Using SIESTA and PBE, the density of states near the Fermi level, maximum atomic spin moment and work function were calculated for 10 films that contain manganese, as listed in the table below. The crystal structures were relaxed with PBEsol before these calculations.

| crystal | crystal structure | film | DOS within 0.2 eV of the Fermi level (states/eV per atom) | max. spin moment of an atom (μB) | work function (eV) |
|---|---|---|---|---|---|
| MnNi3(111) | Cu3Au type | 4.0 Å | 1.14 | 3.6 | 4.6 |
| MnSe(001) | rock salt | 10.5 Å | 0.49 | 4.5 | 4.0 |
| MnCoS2(10-10) | P-3m1 | 5.7 Å | 0.70 | 1.9 | 5.0 |
| MnGe(001) | P2_13 | 9.4 Å | 0.68 | 3.1 | 4.2 |
| MnFe2Ni3(001) | P2/m | 18.2 Å | 0.89 | 2.9 | 4.6 |
| Mn3AuPd2(010) | Cmmm | 6.0 Å | 0.59 | 4.3 | 4.2 |
| Mn3Ge(111) | Cu3Au type | 8.3 Å | 1.13 | 2.4 | 4.3 |
| Mn2CoO3(001) | Immm | 13.4 Å | 0.64 | 4.5 | 3.4 |
| Mn2NiAuSb2(11-20) | R3m | 6.4 Å | 0.50 | 4.2 | 4.3 |
| MnCrTe2(10-10) | P-3m1 | 10.6 Å | 0.55 | 4.1 | 4.4 |

Looking at the density of states near the Fermi level, MnSe(001) is at the low end of the table with 0.49 states/eV per atom and MnNi3(111) at the high end with 1.14 states/eV per atom. As a rule, the maximum atomic spin moment goes down as the density of states near the Fermi level goes up, though not in every case. MnNi3(111) and MnCoS2(10-10) go against this: MnNi3(111) has a density of states near the Fermi level of 1.14 states/eV per atom and MnCoS2(10-10) one of 0.70 states/eV per atom, but the maximum atomic spin moment is 3.6 μB for MnNi3(111) and 1.9 μB for MnCoS2(10-10), so that of MnNi3(111) is larger. With a density of states near the Fermi level of 1.14 states/eV per atom, MnNi3(111) is very close to Mn3Ge(111) at 1.13 states/eV per atom. In maximum atomic spin moment, however, the two are well apart, at 3.6 μB and 2.4 μB.